**Calculated band gap and net spin moment per atom for crystals of space group R32**

The workflow computed band gap and net spin moment per atom for 7 crystals of space group R32. It used r2SCAN as the method and the unnamed code as the program. The results are collected in the following table. Structure relaxation was done in a separate step with PBEsol.

| crystal | band gap (eV) | net moment per atom (μB) |
|---|---|---|
| InFeO3 | 1.25 | 1.0 |
| GaFeO3 | 1.06 | 1.0 |
| AlFeO3 | 0.96 | 1.0 |
| ScFeO3 | 1.13 | 1.0 |
| SrHfFe2O6 | 0.00 | 0.9 |
| SrHfTi2O6 | 0.00 | 0.2 |
| MnZnO3 | 1.84 | 0.0 |

The series AlFeO3 0.96 eV, GaFeO3 1.06 eV, InFeO3 1.25 eV replaces one element by the next one down its group. Each step raises the band gap. In this table, the band gap and the net spin moment per atom show no clear relation.